Calculated mean nearest-neighbour distance and work function of films with (100) faces

The table below lists the mean nearest-neighbour distance and work function of 9 films with (100) faces, as calculated with PBE in the unnamed plane-wave code.

| crystal | crystal structure | film | mean nearest-neighbour distance (Å) | work function (eV) |
|---|---|---|---|---|
| CoCu2O3(100) | Pmmn | 5.7 Å | 1.794 | 5.9 |
| FeMoAs2(100) | Pmn2_1 | 5.0 Å | 2.313 | 4.9 |
| NiSi(100) | Pnma | 10.4 Å | 2.283 | 4.8 |
| CoIrSiGe(100) | P2_1 | 18.8 Å | 2.384 | 4.6 |
| LuNi2B2C(100) | I4/mmm | 3.5 Å | 1.805 | 4.5 |
| Mn2AlB2(100) | Cmmm | 10.1 Å | 2.008 | 4.5 |
| VW2MoSi8(100) | – | 9 Å, V at the surface | 2.545 | 4.2 |
| LaAl3Ag(100) | I4mm | 8.7 Å | 2.756 | 3.9 |
| Ca3Al2GaSb(100) | Imm2 | 6.5 Å | 2.842 | 3.5 |

Comparing the columns shows that a smaller mean nearest-neighbour distance mostly accompanies a larger work function, even if the pattern has exceptions. Not every pair fits the tendency. The work function of FeMoAs2(100) (4.9 eV) is larger than that of LuNi2B2C(100) (4.5 eV), but the mean nearest-neighbour distance of FeMoAs2(100), 2.313 Å, is larger than the 1.805 Å found for LuNi2B2C(100). Looking at the mean nearest-neighbour distance column, Ca3Al2GaSb(100) stands at the top with 2.842 Å, whereas CoCu2O3(100), at 1.794 Å, has the smallest mean nearest-neighbour distance of the table.